Crystals of four elements: formation energy, transverse speed of sound, bulk modulus and volume per atom

For 13 crystals of four elements, the table reports the formation energy, transverse speed of sound, bulk modulus and volume per atom. These are calculated values: SevenNet was used with SevenNet-l3i5 throughout.

| crystal | structure | formation energy (eV/atom) | transverse speed of sound (km/s) | bulk modulus (GPa) | volume per atom (Å³) |
|---|---|---|---|---|---|
| Li2NbBiO6 | R3 | -1.80 | 1.9 | 67.4 | 12.39 |
| Li4NbZn3O8 | R-3m | -1.80 | 2.5 | 92.7 | 9.89 |
| NaSr2AuO4 | P4/mmm | -1.79 | 2.5 | 72.2 | 15.48 |
| ZrHfTiN3 | Imm2 | -1.73 | 3.8 | 250.6 | 11.26 |
| ZrHf4CN4 | R3m | -1.65 | 3.3 | 259.4 | 11.98 |
| ZrHfVN3 | Imm2 | -1.47 | 3.4 | 250.8 | 11.04 |
| Hf4V2C3N3 | Pm | -1.16 | 3.4 | 246.5 | 11.07 |
| TaNb2CO2 | Cm | -1.10 | 3.1 | 196.8 | 11.02 |
| Zr3Co3SiGe2 | P-6 | -0.72 | 2.8 | 160.3 | 15.31 |
| CoNi2Sn2S2 | C2/m | -0.38 | 1.9 | 71.8 | 16.45 |
| Co2Ni2SiGe3 | Pm | -0.33 | 2.3 | 160.7 | 13.04 |
| CoNi2RuB4 | Pm | -0.26 | 3.0 | 276.2 | 8.58 |
| ZnCdSi2As4 | I-4 | -0.16 | 2.2 | 60.9 | 23.56 |

The 4 crystals that contain hafnium have a mean transverse speed of sound of 3.5 km/s, and the others one of 2.5 km/s. Crystals with a higher transverse speed of sound mostly have a higher bulk modulus as well, though not in every case. Compare Hf4V2C3N3 with CoNi2RuB4. Although Hf4V2C3N3 has the higher transverse speed of sound (3.4 km/s, against 3.0 km/s for CoNi2RuB4), its bulk modulus of 246.5 GPa is lower than the 276.2 GPa of CoNi2RuB4.